Using GPAW 26.7.0 with PBEsol, we calculated the Young's modulus, longitudinal speed of sound and effective hole mass of 13 crystals of four elements. Here are the numbers.

```
crystal             Young's modulus (GPa)  longitudinal speed of sound (km/s)  hole mass (mₑ)
AlGa2InS6 (R3)                         93                               5.797             0.6
NbAlPb2O6 (Fm-3m)                     245                               5.981             0.4
Zn3PbSe2S2 (Cmm2)                      36                               3.404             0.7
Lu2VAsO8 (I-4m2)                      156                               5.842             5.7
TiGeN2O (Cc)                           96                               5.975             1.9
MgSc4ZnO8 (F-43m)                     196                               8.058             1.1
Li4Al3GaC4 (P-43m)                    296                               9.908             0.5
Al2CuAuSe4 (I-4)                       60                               4.176             0.3
Zr2HfPb3O9 (P3m1)                     153                               4.943             0.9
V2ZnCdO7 (C2)                          67                               5.402             2.4
Be2SiSnAs4 (I-4)                      120                               5.415             0.2
PdPtSe2S2 (P2_1/c)                     53                               3.114             0.7
HfGe2SnO8 (Cmm2)                      284                               7.119             1.7
```

The Young's modulus and the longitudinal speed of sound mostly move together here. A crystal with a higher Young's modulus usually also has a higher longitudinal speed of sound. One exception is Zr2HfPb3O9 compared with AlGa2InS6: Zr2HfPb3O9 has the higher Young's modulus of the two (153 GPa against 93 GPa), yet its longitudinal speed of sound is lower (4.943 km/s against 5.797 km/s). On average, the longitudinal speed of sound is 3.565 km/s for the 3 crystals that contain selenium and 6.444 km/s for all others. The highest longitudinal speed of sound in the table belongs to Li4Al3GaC4 (9.908 km/s), and the lowest to PdPtSe2S2 (3.114 km/s).